## Calculated distance to the site's neighbours, density of states near the Fermi level and change in volume per atom of point defects in crystals that contain carbon

This table presents the distance to the site's neighbours, density of states near the Fermi level and change in volume per atom of 8 point defects in crystals that contain carbon. The values were computed with r2SCAN using VASP.

```
crystal  crystal structure                      defect  mean distance to neighbours (Å)  DOS within 0.4 eV of the Fermi level (states/eV per atom)  change in volume (%)
YB2C2               P4/mbm  La-doped, cell of 40 atoms                             2.78                                                        0.2                 1.864
Hf3CN2                P2/m   O-doped, cell of 24 atoms                             2.34                                                        0.3                 0.076
Ti2GaC            P6_3/mmc                    12.5% Si                             2.32                                                        0.4                 3.483
HfNbAlC              P-3m1   N-doped, cell of 32 atoms                             2.23                                                        0.3                -0.844
TiWC                  P3m1  Mg-doped, cell of 27 atoms                             2.22                                                        0.4                 0.415
GeC              rock salt   N-doped, cell of 32 atoms                             2.18                                                        0.3                -0.458
VC               rock salt  Mo-doped, cell of 32 atoms                             2.12                                                        0.5                 1.152
Cr2AlC            P6_3/mmc                       25% V                             2.00                                                        0.7                 2.049
```

Of all the entries, La-doped YB2C2 shows the largest distance to the site's neighbours (2.78 Å) and Cr2AlC with 25% V the smallest (2.00 Å). As a rule, those crystals whose distance to the site's neighbours is larger have a density of states near the Fermi level that is lower. An exception is Ti2GaC with 12.5% Si compared with N-doped GeC. Its distance to the site's neighbours is larger: 2.32 Å versus 2.18 Å. Its density of states near the Fermi level is higher: 0.4 states/eV per atom versus 0.3 states/eV per atom.